Calculated band gap and electron affinity of films with (0001) faces

I used GPAW 26.7.0 with LDA to calculate the band gap and electron affinity for 12 films with (0001) faces. The table gives the values I obtained.

\begin{tabular}{lrrrr}
\hline
crystal & crystal structure & film & band gap (eV) & electron affinity (eV) \\
\hline
Al2O3(0001) & R-3c & 10.8 Å & 4.763 & 1.89 \\
MgSnO3(0001) & R-3 & 13.9 Å & 3.064 & 3.24 \\
GeO2(0001) & P3\_221 & 5.6 Å & 2.125 & 6.14 \\
SrCd2Sn3O9(0001) & – & 15 Å, Sr at the surface & 1.687 & 1.76 \\
MgCd2Sn3O9(0001) & – & 15 Å, Mg at the surface & 1.680 & 4.72 \\
In2O3(0001) & R-3c & 7.2 Å & 1.653 & 5.24 \\
Si15Sb2N18(0001) & – & 7 Å, Sb at the surface & 1.507 & 3.92 \\
Si3N4(0001) & P6\_3/m & 4.3 Å & 1.272 & 4.78 \\
Te(0001) & P3\_121 & 6.0 Å & 0.488 & 5.04 \\
SiSn(0001) & R-3m & 20.6 Å, H-capped & 0.487 & 4.13 \\
Ag3AuS2(0001) & R32 & 5.5 Å & 0.331 & 5.14 \\
K3P(0001) & P6\_3/mmc & 4.9 Å & 0.290 & 1.98 \\
\hline
\end{tabular}

I also checked whether the electron affinity depends on the band gap, but the values in the table show no clear link. Averaged over the 6 crystals that contain oxygen, the band gap is 2.495 eV. For the remaining crystals the average is 0.729 eV.